# Calculated mean nearest-neighbour distance, minimum direct gap and ionisation energy for films with (001) faces

The table lists mean nearest-neighbour distance, minimum direct gap and ionisation energy for 12 films with (001) faces. All values were calculated with PBEsol in GPAW.

```
crystal       crystal structure                               film  mean nearest-neighbour distance (Å)  minimum direct gap (eV)  ionisation energy (eV)
PbF2(001)            P2_12_12_1                              4.0 Å                               2.1843                      5.2                     6.6
KVSe2(001)                 C2/c                              5.2 Å                               2.5307                      0.2                     4.0
MgO(001)              rock salt                              4.2 Å                               2.1098                      3.4                     5.3
AgF(001)              rock salt                              4.9 Å                               2.4497                      1.2                     5.8
Ba2ICl3(001)                  –              9 Å, I at the surface                               3.0689                      4.2                     6.5
BaCl2(001)                 Pnma                             14.0 Å                               3.0433                      5.1                     6.6
SiN2(001)                  Pa-3                             11.1 Å                               1.5940                      3.4                     5.9
ZrHfO4(001)                   –              7 Å, O at the surface                               2.0080                      3.7                     5.9
SnF2(001)            P2_12_12_1                              8.2 Å                               2.0742                      4.2                     5.8
RbBSe3(001)              P2_1/c                             11.9 Å                               2.3074                      1.6                     4.7
AgCl(001)                     –             8 Å, Ag at the surface                               2.6984                      2.5                     5.4
SiGe2Br(001)                  –  10 Å, H-capped, Br at the surface                               2.3382                      0.6                     5.4
```

MgO(001) and SiGe2Br(001) stand close together in ionisation energy, at 5.3 eV and 5.4 eV. In minimum direct gap they are clearly apart, at 3.4 eV and 0.6 eV. As a rule, the minimum direct gap is larger in crystals whose ionisation energy is higher.

AgF(001) and MgO(001) are an example of an exception. Although the ionisation energy of AgF(001) is higher, at 5.8 eV against 5.3 eV, its minimum direct gap is smaller, at 1.2 eV against 3.4 eV. Consider the 3 crystals that contain chlorine. Their ionisation energy averages 6.2 eV. The remaining crystals average 5.5 eV.